### Crystals that contain silicon compared by elastic constant C33, Grüneisen parameter and heat capacity at 300 K

The following table gives calculated elastic constant C33, Grüneisen parameter and heat capacity at 300 K for 10 crystals that contain silicon. The calculations used PET-OMAD-S and were carried out in UPET 0.3.1.

| crystal | structure | C33 (GPa) | Grüneisen parameter at 300 K | isobaric heat capacity at 300 K (J/(K·mol of atoms)) |
|---|---|---|---|---|
| Si3Ge | P-3m1 | 181.4 | 0.25 | 20.90 |
| SiSn | P3m1 | 106.5 | 0.52 | 22.49 |
| WSi3C4 | P3m1 | 478.6 | 0.76 | 15.43 |
| TiBeSi | P6_3/mmc | 113.3 | 1.04 | 19.11 |
| ZrBeSi | P6_3/mmc | 251.3 | 1.08 | 19.46 |
| SrCo2Si2 | I4/mmm | 90.1 | 1.10 | 22.08 |
| CaSi2 | CdI2 type | 54.6 | 1.14 | 22.50 |
| SiS2 | P3_221 | 112.3 | 1.39 | 21.27 |
| CrSi2 | P6_422 | 383.6 | 1.62 | 20.65 |
| HfNiRuSi2 | I-4m2 | 338.9 | 2.05 | 22.05 |

The table shows an inverse tendency between heat capacity at 300 K and elastic constant C33. A higher heat capacity at 300 K mostly comes with a lower elastic constant C33. When HfNiRuSi2 and TiBeSi are compared, the tendency is reversed: HfNiRuSi2 has the higher heat capacity at 300 K, 22.05 J/(K·mol of atoms) against 19.11 J/(K·mol of atoms), yet its elastic constant C33 is higher, 338.9 GPa against 113.3 GPa. Although the heat capacity at 300 K of SrCo2Si2 (22.08 J/(K·mol of atoms)) almost matches that of HfNiRuSi2 (22.05 J/(K·mol of atoms)), the elastic constant C33 does not: 90.1 GPa against 338.9 GPa.